Density and mean nearest-neighbour distance across crystals of space group P3m1

What follows is a table of 12 crystals of space group P3m1. The density and mean nearest-neighbour distance in it were calculated at the AM05 level with SIESTA. Unlike the other columns, the mean atomic mass is simply worked out from the formula.

```
crystal	density (g/cm³)	mean atomic mass (u)	mean nearest-neighbour distance (Å)
GaInAg9Bi	10.331	113.7	2.880
Cd6Se5S	5.521	91.8	2.604
BeCd3Te2Se2	5.475	94.9	2.605
Ga3InSb2As2	5.401	89.7	2.575
Ga3SbAs2	5.288	80.1	2.498
AlGa5Sb6	5.246	92.2	2.663
Pb3As4P2I4	4.867	114.7	2.553
Ga3SbP2	4.671	65.5	2.414
MgGeN2	4.227	31.2	1.892
MgCdSeS	3.962	61.9	2.542
MgSiAs2	3.424	50.6	2.396
MgGeP2	2.861	39.7	2.364
```

Looking down the columns, crystals with a higher mean atomic mass usually also show a larger mean nearest-neighbour distance. Pb3As4P2I4 and AlGa5Sb6 go against the trend. The mean atomic mass is higher for Pb3As4P2I4 (114.7 u versus 92.2 u), but the mean nearest-neighbour distance of Pb3As4P2I4 (2.553 Å) is smaller than that of AlGa5Sb6 (2.663 Å). The largest mean nearest-neighbour distance in the table belongs to GaInAg9Bi (2.880 Å). The smallest belongs to MgGeN2 (1.892 Å).